### Calculated net spin moment per atom, formation energy and volume per atom of crystals of space group I-43m

PBE+U calculations in VASP 6.6.1 give the net spin moment per atom, formation energy and volume per atom of the 9 crystals of space group I-43m listed here. The formula alone fixes the mean atomic mass, so it is not a result of the calculations.

```
crystal      net moment per atom (μB)  formation energy (eV/atom)  mean atomic mass (u)  volume per atom (Å³)
Eu6Pd6P17                        1.41                      -0.739                 71.62                 20.05
Eu4LuMg24                        1.05                      -0.029                 47.11                 26.13
Ga4Ni3O6F6                       0.10                      -1.863                 35.00                 14.43
Mn4Co3O6F6                       0.37                      -1.865                 31.92                 14.06
Eu3Ir4Sn4                        1.93                      -0.506                154.51                 24.56
Eu3Ir4Pb4                        1.94                      -0.175                186.69                 26.15
Sr4Mn6MoO16                      0.89                      -2.344                 38.22                 17.79
Cr6Cd4O13                        0.78                      -1.613                 42.16                 16.37
Eu3Ir4Ge4                        1.93                      -0.643                137.75                 21.12
```

At 1.94 μB, the net spin moment per atom of Eu3Ir4Pb4 is the largest in the table. At 0.10 μB, that of Ga4Ni3O6F6 is the smallest. Crystals with a larger net spin moment per atom mostly have a higher mean atomic mass as well. Compare Mn4Co3O6F6 with Ga4Ni3O6F6: net spin moment per atom 0.37 μB against 0.10 μB, mean atomic mass 31.92 u against 35.00 u. The net spin moment per atom of Mn4Co3O6F6 is larger, and still its mean atomic mass is lower. The 3 crystals that contain iridium have a mean net spin moment per atom of 1.93 μB, the others one of 0.77 μB.